Unnamed-code calculations at the rVV10 level were carried out for 6 crystals that contain boron, and the resulting minimum optical phonon frequency, Fermi velocity and density of states near the Fermi level are tabulated below.

```
crystal  structure  min. optical phonon at Γ (cm⁻¹)  mean Fermi velocity (×10⁵ m/s)  DOS within 0.2 eV of the Fermi level (states/eV per atom)
B2TeC          R3m                            147.3                           6.913                                                        0.2
B3As            Cm                            188.2                           5.292                                                        0.3
AlBSeC        P3m1                             81.4                           9.108                                                        0.3
AlBTeC        P3m1                            -79.0                           9.102                                                        0.3
AlBCS         P3m1                            -64.5                           6.574                                                        0.3
ScBN2        P-6m2                           -426.6                           1.839                                                        0.4
```

Where the minimum optical phonon frequency is higher, the density of states near the Fermi level is, as a rule, lower. This tendency is not followed by B3As and B2TeC. Although B3As has the higher minimum optical phonon frequency (188.2 cm⁻¹ against 147.3 cm⁻¹), its density of states near the Fermi level is higher (0.3 states/eV per atom against 0.2 states/eV per atom). The minimum optical phonon frequency ranges from -426.6 cm⁻¹ for ScBN2 to 188.2 cm⁻¹ for B3As. Negative numbers in the phonon frequency table are to be understood as imaginary frequencies, which mark the structure as unstable in this form.